**Calculated heat capacity at 300 K, Poisson's ratio and longitudinal speed of sound of crystals with the Heusler structure**

Below are 17 crystals with the Heusler structure with their heat capacity at 300 K, Poisson's ratio and longitudinal speed of sound. The values come from PBEsol calculations run in VASP.

| crystal | isobaric heat capacity at 300 K (J/(K·mol of atoms)) | Poisson's ratio | longitudinal speed of sound (km/s) |
|---|---|---|---|
| LiAl2Rh | 22.0 | 0.29 | 6.5 |
| TiFe2Sn | 23.1 | 0.26 | 6.4 |
| ScAlNi2 | 23.8 | 0.31 | 6.2 |
| NbAlNi2 | 24.2 | 0.37 | 6.0 |
| ScGaNi2 | 24.5 | 0.34 | 5.5 |
| Sc2NiPd | 24.8 | 0.34 | 5.3 |
| ScInNi2 | 24.6 | 0.31 | 5.2 |
| ZrInNi2 | 24.9 | 0.33 | 5.2 |
| HfAlNi2 | 24.2 | 0.36 | 5.0 |
| Sc2ZnCd | 24.9 | 0.29 | 4.9 |
| LiAlAg2 | 23.7 | 0.31 | 4.5 |
| HfInCu2 | 24.8 | 0.32 | 4.4 |
| YCu2Sn | 25.1 | 0.33 | 4.4 |
| LuNi2Sn | 25.3 | 0.34 | 4.3 |
| Y2ZnHg | 25.5 | 0.31 | 3.8 |
| Y2TlAg | 25.5 | 0.32 | 3.6 |
| YCu2Pb | 25.4 | 0.34 | 3.6 |

The heat capacity at 300 K mostly runs against the longitudinal speed of sound. A higher longitudinal speed of sound usually comes with a lower heat capacity at 300 K. Not every crystal fits. Sc2NiPd has the higher longitudinal speed of sound (5.3 km/s, against 4.5 km/s for LiAlAg2) but the higher heat capacity at 300 K (24.8 J/(K·mol of atoms), against 23.7 J/(K·mol of atoms)).